The table lists the outward shift of the neighbours, defect formation energy, maximum shift of a host atom and gap between filled and empty levels of 18 point defects in crystals that contain sulfur. All values were calculated with PBE+D3(BJ) in VASP 6.6.1.

```
crystal      crystal structure                                                                                                 defect  mean outward shift of neighbours (Å)  defect formation energy (eV)  max. shift of a host atom (Å)  gap between filled and empty levels (eV)
In2SeS                      Cm                                                       S-on-Se antisite (site 2 of 3), cell of 36 atoms                                −0.036                         −0.23                            0.0                                       0.5
In4Se3S                   P3m1                                                       S-on-Se antisite (site 3 of 3), cell of 32 atoms                                −0.033                         −0.22                            0.0                                       0.5
HfSn3SeS7                 P3m1                                                       Se-on-S antisite (site 4 of 7), cell of 36 atoms                                 0.037                          0.28                            0.0                                       0.6
ZrHfSe3S                  P3m1                          Se-on-S antisite, +0.75% biaxial strain in the (0001) plane, cell of 24 atoms                                 0.032                          0.49                            0.0                                       0.2
ZrSnSe2S2                   Pm                                            Sn-on-Se antisite (next to 2 Sn and 1 Zr), cell of 24 atoms                                 0.111                          0.55                            0.4                                       0.0
W2Mo2Se3S5                P3m1                                                       Se-on-S antisite (site 3 of 5), cell of 36 atoms                                 0.040                          0.56                            0.0                                       0.6
ZrS2                 CdI2 type                           S-on-Zr antisite, −4.5% biaxial strain in the (0001) plane, cell of 27 atoms                                −0.065                          1.15                            0.1                                       0.5
WTeS                     P-3m1                                Te vacancy, −2.25% biaxial strain in the (0001) plane, cell of 23 atoms                                −0.096                          1.67                            0.1                                       0.1
Sb2S3                     C2/m                                                       S-on-Sb antisite (3-fold site), cell of 30 atoms                                −0.040                          2.05                            0.4                                       0.2
As2S3                     C2/m                                                             As vacancy (3-fold site), cell of 29 atoms                                 0.085                          2.17                            0.3                                       0.0
TiSnS4                   P-3m1                           S-on-Sn antisite, −1.2% biaxial strain in the (0001) plane, cell of 24 atoms                                −0.106                          2.32                            0.1                                       0.2
Ga2SeS                  P6_3mc  Se-on-Ga antisite (next to 1 Ga and 3 Se), −1.5% biaxial strain in the (0001) plane, cell of 32 atoms                                 0.241                          2.38                            1.2                                       0.0
In4TeSe2S                 P3m1                                                             Se vacancy (site 1 of 2), cell of 31 atoms                                −0.264                          2.45                            0.3                                       0.3
Mo2TeSe2S               P2_1/m                                                                           Te vacancy, cell of 23 atoms                                −0.077                          2.54                            0.1                                       0.2
Ga6In2Se5S3               P3m1                                                       In-on-S antisite (site 2 of 3), cell of 48 atoms                                 0.255                          3.14                            0.3                                       0.0
HfS2                 CdI2 type                                                                            S vacancy, cell of 26 atoms                                 0.309                          3.99                            0.3                                       0.0
WMoTe2S2                  P3m1                                                             Mo vacancy (next to 6 S), cell of 35 atoms                                 0.185                          5.90                            0.4                                       0.0
HfSeS                     P3m1                                                            Hf vacancy (next to 6 Se), cell of 35 atoms                                −0.068                          7.01                            0.1                                       0.0
```

In most pairs of crystals, the one with the larger gap between filled and empty levels has the lower defect formation energy. The Se vacancy in In4TeSe2S does not fit this pattern when set beside the Sn-on-Se antisite in ZrSnSe2S2. Its gap between filled and empty levels is larger, 0.3 eV against 0.0 eV. Its defect formation energy is higher, 2.45 eV against 0.55 eV. Sorted by defect formation energy, the table starts with the S-on-Se antisite in In2SeS at −0.23 eV. It ends with the Hf vacancy in HfSeS at 7.01 eV. All defects are taken as neutral. Atoms are exchanged with the pure elements.